Using PBE+D3(BJ) in GPAW 26.7.0, we calculated the minimum direct gaps of 12 crystals of two elements, and the results are collected in the table below. Each structure had first been relaxed with LDA, a separate method from that used for the calculations themselves. Unlike the other columns, the mean atomic mass was not calculated but simply read off the chemical formula.

| crystal | mean atomic mass (u) | minimum direct gap (eV) |
|---|---|---|
| GaSb (zinc blende) | 95.7 | 0.313 |
| MgTe (P6_3/mmc) | 76.0 | 0.645 |
| ZnS (P6_3mc) | 48.7 | 2.386 |
| BeSe (zinc blende) | 44.0 | 4.568 |
| GeO2 (rutile) | 34.9 | 1.814 |
| SiS2 (I-42d) | 30.7 | 2.900 |
| MgS (P6_3mc) | 28.2 | 3.631 |
| AlN (wurtzite) | 20.5 | 4.358 |
| SiO2 (P4_12_12) | 20.0 | 6.190 |
| SiO2 (P6_222) | 20.0 | 6.276 |
| SiO2 (C222_1) | 20.0 | 5.767 |
| SiO2 (P6_422) | 20.0 | 6.276 |

- The 5 crystals that contain silicon have a mean minimum direct gap of 5.482 eV, against 2.531 eV for the rest.
- On the whole, crystals with a higher mean atomic mass have a smaller minimum direct gap, though the rule is not strict.
- The trend is not without exceptions. The mean atomic mass of BeSe is higher than that of SiS2, 44.0 u compared with 30.7 u, but the minimum direct gap of BeSe is larger: 4.568 eV against 2.900 eV.